The table gives calculated mean nearest-neighbour distance and work function for 7 films with (010) faces. The calculations were done in the unnamed plane-wave code at the r2SCAN level.

```
crystal       crystal structure    film  mean nearest-neighbour distance (Å)  work function (eV)
TiSi(010)                  Cmmm   4.2 Å                                2.608                3.58
Nb2AsP(010)                Imm2   5.1 Å                                2.511                4.47
HfTiSi4(010)               Amm2   5.4 Å                                2.497                4.56
InBi(010)                  Immm  12.4 Å                                3.032                4.10
TaWSi4(010)                Cmmm   8.0 Å                                2.527                4.33
TaW6(010)                  Fmmm   6.7 Å                                2.705                4.92
TiNbO4(010)                Cmmm  10.1 Å                                1.933                4.10
```

Comparing the work function with the mean nearest-neighbour distance does not show a clear pattern for these crystals. Looking at the mean nearest-neighbour distance, the two ends are InBi(010) (3.032 Å) and TiNbO4(010) (1.933 Å).